All ionisation energy, surface energy and electron affinity values in the following table come from PBE calculations in CP2K. The table covers 8 films that contain tin.

| crystal | crystal structure | film | ionisation energy (eV) | surface energy (J/m²) | electron affinity (eV) |
|---|---|---|---|---|---|
| Sn4PbTe4Se(100) | I4mm | 4.5 Å | 4.7 | 0.147 | 3.7 |
| Sn3Te2(010) | P2_1/m | 6.0 Å | 4.2 | 0.205 | 4.0 |
| SiGeSn3C3(11-20) | R3m | 3.6 Å | 4.3 | 0.411 | 4.3 |
| PtSnSe(001) | P2_13 | 9.5 Å | 5.1 | 0.792 | 4.6 |
| SiSnC2(10-10) | P6_3mc | 11.6 Å | 5.1 | 1.585 | 5.0 |
| ZnSnO3(100) | C2/m | 19.0 Å | 6.2 | 0.621 | 5.7 |
| SnSiO4(110) | C222_1 | 5.3 Å | 8.4 | 0.424 | 5.9 |
| SnO2(100) | rutile | 7.2 Å | 8.1 | 1.091 | 6.9 |

Of all entries, SiSnC2(10-10) has the highest surface energy, at 1.585 J/m², and Sn4PbTe4Se(100) the lowest, at 0.147 J/m². Crystals with a higher surface energy mostly have a larger electron affinity as well. Not every pair fits. The electron affinity of PtSnSe(001) is smaller than that of SnSiO4(110) (4.6 eV against 5.9 eV), although the surface energy of PtSnSe(001) is higher (0.792 J/m² against 0.424 J/m²).